Below are 7 point defects in crystals that contain silicon. Their outward shift of the neighbours, maximum shift of a host atom and defect formation energy come from calculations with PET-OMAD-S, run in UPET 0.3.1.

\begin{tabular}{lrrrrr}
\hline
crystal & crystal structure & defect & mean outward shift of neighbours (Å) & max. shift of a host atom (Å) & defect formation energy (eV) \\
\hline
W2Mo2Si7Ge & Pm & Si vacancy (site 1 of 7), cell of 23 atoms & -0.012 & 0.2 & 2.119 \\
BaPtSi3 & I4mm & Pt vacancy, cell of 24 atoms & 0.143 & 0.3 & 3.524 \\
Si4Ge3C & P-43m & C-on-Ge antisite, cell of 32 atoms & -0.367 & 0.4 & 0.828 \\
SiGe2Pb & R3m & Ge vacancy (next to 3 Pb and 1 Si), cell of 27 atoms & -0.423 & 0.5 & 0.174 \\
SiS2 & I-42d & S vacancy, cell of 29 atoms & -0.338 & 0.6 & 1.103 \\
Hf2TiWSi8 & C222 & Si vacancy (next to 2 Hf, 9 Si, 2 Ti and 1 W), cell of 23 atoms & -0.088 & 1.2 & 1.804 \\
Si2GeC & Pm & C vacancy (next to 3 Ge and 1 Si), cell of 31 atoms & -0.220 & 1.5 & -0.124 \\
\hline
\end{tabular}

For most crystals here, the defect formation energy and the outward shift of the neighbours change in the same direction. A higher defect formation energy usually comes with a larger outward shift of the neighbours. The C-on-Ge antisite in Si4Ge3C and the C vacancy in Si2GeC go against this tendency. The C-on-Ge antisite in Si4Ge3C has the higher defect formation energy of the two (0.828 eV and -0.124 eV), but its outward shift of the neighbours of -0.367 Å is smaller than that of the C vacancy in Si2GeC, which is -0.220 Å. The defects are neutral. Their energies are for atoms exchanged with the pure elements.